The following values of volume per atom, formation energy and density were calculated for 17 crystals of space group Cmmm with PBEsol, using GPAW 26.7.0.

| crystal | volume per atom (Å³) | formation energy (eV/atom) | density (g/cm³) |
|---|---|---|---|
| TiIrO4 | 10.5 | −1.9323 | 8.00 |
| CoCu | 11.1 | 0.1990 | 9.20 |
| ZnCoF4 | 11.5 | −1.9368 | 4.80 |
| Co3NiSi8 | 12.7 | −0.5632 | 5.03 |
| Hf3TiB4 | 13.2 | −0.3753 | 9.83 |
| NbW3Si8 | 13.6 | −0.4739 | 8.81 |
| TaWSi4 | 13.9 | −0.4709 | 9.49 |
| WSiGe | 14.2 | −0.2150 | 11.11 |
| AgW | 16.1 | 0.6331 | 15.08 |
| TaW | 16.5 | −0.0612 | 18.33 |
| In3CoNi2 | 16.7 | −0.1391 | 8.64 |
| Zr4Cu4HgGe | 16.7 | −0.3083 | 8.87 |
| ZrGa2 | 17.3 | −0.6396 | 7.37 |
| YSc2F9 | 17.6 | −4.0003 | 2.76 |
| Hf2W | 19.1 | 0.1708 | 15.69 |
| TiSnS4 | 21.0 | −0.7461 | 3.89 |
| HfSnS4 | 22.6 | −0.8903 | 5.22 |

Of the crystals listed, AgW has the highest formation energy (0.6331 eV/atom) and YSc2F9 the lowest formation energy (−4.0003 eV/atom). Where the density is higher, the formation energy is usually higher as well. The tendency does not hold for TaWSi4 and In3CoNi2. The density of TaWSi4 is higher, 9.49 g/cm³ against 8.64 g/cm³, but its formation energy, −0.4709 eV/atom, is lower than that of In3CoNi2, −0.1391 eV/atom. Crystals that contain tungsten, 6 in number, average a formation energy of −0.0695 eV/atom. The rest average −1.0302 eV/atom.